**Mean nearest-neighbour distance and density of crystals that contain cobalt**

Calculations with rSCAN in GPAW supply the mean nearest-neighbour distance and density of 6 crystals that contain cobalt, which the following table sets side by side.

| crystal | mean nearest-neighbour distance (Å) | density (g/cm³) |
|---|---|---|
| CoSi (zinc blende) | 2.19 | 4.462 |
| CoH4Cl2O2 (C2/m) | 1.36 | 2.586 |
| ZnAlCo (half-Heusler) | 2.42 | 5.763 |
| ZrGa5Co (P4/mmm) | 2.55 | 7.488 |
| CoSi (rock salt) | 2.32 | 5.802 |
| CoSi (P2_13) | 2.30 | 6.802 |

Between CoH4Cl2O2, at 2.586 g/cm³, and ZrGa5Co, at 7.488 g/cm³, lie the densities of all the other crystals. Where the mean nearest-neighbour distance is larger, the density tends to be higher too. Compare ZnAlCo with CoSi (P2_13). The mean nearest-neighbour distance is larger for ZnAlCo, 2.42 Å against 2.30 Å, and still the density of ZnAlCo is lower: 5.763 g/cm³ against 6.802 g/cm³.